These are calculated values, not measured ones: lattice parameter a, density and band gap for 10 crystals of space group P312 that contain oxygen, computed with r2SCAN using VASP.

\begin{tabular}{lrrr}
\hline
crystal & a (Å) & density (g/cm³) & band gap (eV) \\
\hline
SiGeO4 & 5.0775 & 2.8 & 5.00 \\
CaTiMoO6 & 5.1236 & 4.1 & 3.00 \\
CaMoSnO6 & 5.2911 & 4.9 & 2.38 \\
MoSnPbO6 & 5.3551 & 6.7 & 1.08 \\
BaWMoO6 & 5.3667 & 6.1 & 0.00 \\
GeSnO4 & 5.4068 & 3.4 & 3.13 \\
GeSn3O8 & 5.5331 & 3.5 & 2.81 \\
TiGeO4 & 5.5736 & 2.4 & 4.46 \\
Hf6CO & 5.5786 & 13.0 & 0.00 \\
Sn6CO & 6.0161 & 7.1 & 0.00 \\
\hline
\end{tabular}

The density and the band gap tend to move in opposite directions in this table. SiGeO4 and TiGeO4 go against this: the density of SiGeO4 is higher (2.8 g/cm³ against 2.4 g/cm³), yet its band gap is larger (5.00 eV against 4.46 eV). For the 4 crystals that contain germanium, the mean density comes to 3.0 g/cm³, compared with 7.0 g/cm³ for all other entries. Hf6CO has the highest density in the table at 13.0 g/cm³, and TiGeO4 the lowest density at 2.4 g/cm³.